For 7 films with (11-20) faces, the ionisation energy and minimum direct gap listed here were obtained from calculations with revPBE, carried out in GPAW. These calculations start from structures that had been relaxed with LDA.

| crystal | crystal structure | film | ionisation energy (eV) | minimum direct gap (eV) |
|---|---|---|---|---|
| ZnCdSe2(11-20) | R3m | 6.1 Å | 5.492 | 1.89 |
| CdHgSeS(11-20) | P3m1 | 6.3 Å | 5.609 | 1.67 |
| LiTaO3(11-20) | R3c | 10.2 Å | 6.769 | 3.39 |
| AlGaPN(11-20) | P3m1 | 8.6 Å | 4.814 | 1.36 |
| Al2BiAs(11-20) | R3m | 4.2 Å | 5.002 | 1.75 |
| Si3GeSnC3(11-20) | P3m1 | 8.3 Å | 4.233 | 0.19 |
| BeGeAs2(11-20) | R3m | 3.8 Å | 5.125 | 1.38 |

- A tendency is apparent: the minimum direct gap is mostly larger in those crystals where the ionisation energy is higher.
- Compare CdHgSeS(11-20) and ZnCdSe2(11-20): the ionisation energy is higher for CdHgSeS(11-20) (5.609 eV against 5.492 eV), whereas the minimum direct gap of CdHgSeS(11-20) is smaller (1.67 eV against 1.89 eV). This does not follow the tendency.
- The ionisation energy ranges from 4.233 eV for Si3GeSnC3(11-20) to 6.769 eV for LiTaO3(11-20).